# Table of maximum zone-centre phonon frequency without LO shift, volume per atom and density for crystals that contain silver

For this exercise we computed the maximum zone-centre phonon frequency without LO shift, volume per atom and density of 7 crystals that contain silver with r2SCAN, using VASP 6.6.1, and collected the results in the following table. Only the mean atomic mass stands apart here, as it is obtained from the formula and not from the calculations.

```
crystal     structure  max. phonon at Γ, no LO shift (cm⁻¹)  mean atomic mass (u)  volume per atom (Å³)  density (g/cm³)
AgRu        CsCl type                                   221                104.47                15.313            11.33
AgMo             Cmmm                                   204                101.91                16.208            10.44
Ag3SBr             R3                                   268                 87.11                22.363             6.47
LaAgO2           R-3m                                   576                 69.69                19.377             5.97
LiAgO    half-Heusler                                   223                 43.60                12.717             5.69
AgCl        rock salt                                   116                 71.66                21.273             5.59
AlAgSeS           R3m                                   548                 61.47                23.432             4.36
```

There is a general tendency in the table for the density to increase as the mean atomic mass increases. Contrary to this tendency, AgCl has a higher mean atomic mass than LaAgO2 (71.66 u against 69.69 u), while its density is lower (5.59 g/cm³ against 5.97 g/cm³). It may seem surprising that AgCl is less dense than LaAgO2 while having heavier atoms. The explanation is the volume per atom, which is 21.273 Å³ for AgCl and only 19.377 Å³ for LaAgO2. Density is mass over volume per atom, and the extra room more than makes up for the heavier atoms. The density is highest for AgRu, at 11.33 g/cm³, and lowest for AlAgSeS, at 4.36 g/cm³.